The table below lists the electron affinity, band gap and ionisation energy of 9 films with (110) faces, calculated with r2SCAN in VASP.

| crystal | crystal structure | film | electron affinity (eV) | band gap (eV) | ionisation energy (eV) |
|---|---|---|---|---|---|
| LaSO(110) | Cmce | 8.1 Å | 1.605 | 2.325 | 3.9 |
| SrS(110) | rock salt | 8.5 Å | 1.593 | 2.752 | 4.3 |
| SnC(110) | zinc blende | 9.0 Å, H-capped | 2.591 | 2.054 | 4.6 |
| Si(110) | Ia-3 | 4.7 Å, H-capped | 2.845 | 2.381 | 5.2 |
| CsCl(110) | CsCl type | 5.6 Å | 0.589 | 5.119 | 5.7 |
| MgO(110) | zinc blende | 11.4 Å | 2.209 | 3.527 | 5.7 |
| ZnSe(110) | zinc blende | 6.0 Å | 3.489 | 2.453 | 5.9 |
| MgTe(110) | zinc blende | 9.2 Å | 2.918 | 3.225 | 6.1 |
| LiCl(110) | rock salt | 9.0 Å | 1.135 | 5.798 | 6.9 |

The ionisation energy ranges from 3.9 eV for LaSO(110) to 6.9 eV for LiCl(110). The ionisation energy and the band gap broadly move together. A crystal with a higher ionisation energy will usually have a larger band gap, though not always. Compare Si(110) with SrS(110): Si(110) has the higher ionisation energy (5.2 eV against 4.3 eV) but the smaller band gap (2.381 eV against 2.752 eV).